For 8 films that contain mercury I calculated the electron affinity, ionisation energy and band gap with SCAN, using VASP, and the following table sets out the results. These values rest on structures that had already been relaxed, using r2SCAN rather than the present method.

```
crystal,crystal structure,film,electron affinity (eV),ionisation energy (eV),band gap (eV)
Cd2HgTeS2(11-20),P3m1,4.3 Å,3.9,5.845,1.96
Cd2HgS3(11-20),P3m1,4.1 Å,4.0,6.054,2.03
CdHgS2(11-20),R3m,4.1 Å,4.1,5.989,1.86
Cd2HgTe2S(010),Imm2,6.7 Å,4.1,5.316,1.17
Cd2HgTe2Se(11-20),P3m1,9.0 Å,4.3,5.473,1.18
ZnHgTeSe(11-20),P3m1,8.6 Å,4.4,5.642,1.28
Hg3TeS2(11-20),P3m1,8.8 Å,4.6,5.440,0.84
HgSe(11-20),wurtzite,8.9 Å,4.7,5.625,0.97
```

Where the ionisation energy is higher, the band gap is mostly larger as well. Compare CdHgS2(11-20) and Cd2HgTeS2(11-20). The ionisation energy is 5.989 eV for CdHgS2(11-20) and 5.845 eV for Cd2HgTeS2(11-20), the band gap 1.86 eV and 1.96 eV. Here the crystal with the higher ionisation energy has the smaller band gap, contrary to the trend. The 5 crystals that contain cadmium have a mean band gap of 1.64 eV, the others one of 1.03 eV. At one end of the range in band gap stands Cd2HgS3(11-20) with 2.03 eV, at the other Hg3TeS2(11-20) with 0.84 eV.